Volume per atom and density for a set of crystals that contain caesium

The volume per atom and density in the following table are calculated values. They were obtained with PBE in the unnamed code for 10 crystals that contain caesium. The column with the mean atomic mass was not calculated in the simulations but taken from the formula of each crystal.

| crystal | structure | mean atomic mass (u) | volume per atom (Å³) | density (g/cm³) |
|---|---|---|---|---|
| Cs2B4H | P4/mmm | 44.3 | 17.9 | 4.107 |
| Cs3C5 | Pm-3m | 57.3 | 32.0 | 2.979 |
| Cs2B3 | P-3m1 | 59.6 | 21.5 | 4.611 |
| CsV2 | Pn-3m | 78.3 | 31.4 | 4.144 |
| Cs2BaP2 | P-3m1 | 93.0 | 43.2 | 3.572 |
| Cs2Cu | I4/mmm | 109.8 | 61.1 | 2.982 |
| Cs3SI | Pm-3m | 111.5 | 59.7 | 3.103 |
| CsMo4Pb | F-43m | 120.7 | 20.7 | 9.684 |
| CsI2 | I4/mmm | 128.9 | 53.7 | 3.984 |
| CsIr3 | Cu3Au type | 177.4 | 18.2 | 16.175 |

As a tendency, a crystal with a higher density has a smaller volume per atom. One exception is Cs2B3, whose density of 4.611 g/cm³ is higher than the 4.107 g/cm³ of Cs2B4H, whilst its volume per atom, 21.5 Å³, is larger than 17.9 Å³. Because density equals the mean atomic mass divided by the volume per atom, Cs2B3 can be denser than Cs2B4H despite its larger volume per atom. Its mean atomic mass is 59.6 u, against 44.3 u for Cs2B4H.